Density, mean nearest-neighbour distance and band gap of crystals of space group Cm

Listed here are 9 crystals of space group Cm together with their density, mean nearest-neighbour distance and band gap, each obtained from a PBEsol calculation in the unnamed code.

```
crystal         density (g/cm³)  mean nearest-neighbour distance (Å)  band gap (eV)
ZrTiN2                      6.5                               2.1467           0.00
Sr2MgCd3Bi2Sb2              6.5                               2.9849           0.00
In6Sb3PN2                   5.9                               2.4223           0.00
K2TaNbO6                    5.8                               2.0960           2.08
Ga4SbAs3                    5.4                               2.4750           0.00
AlSb                        5.1                               2.7489           0.00
Mg2AlGa3O8                  4.9                               1.9127           2.80
GeSiC2                      4.7                               1.9063           2.05
Li3AlGa2O6                  3.7                               1.7966           1.17
```

There is a broad tendency for the mean nearest-neighbour distance to follow the density, so that a higher density mostly comes with a larger mean nearest-neighbour distance. Compare ZrTiN2 with AlSb. The former has the higher density, 6.5 g/cm³ against 5.1 g/cm³, but its mean nearest-neighbour distance is smaller, 2.1467 Å against 2.7489 Å. A mean density of 4.6 g/cm³ is found for the 3 crystals that contain aluminium, compared with 5.8 g/cm³ for all other entries.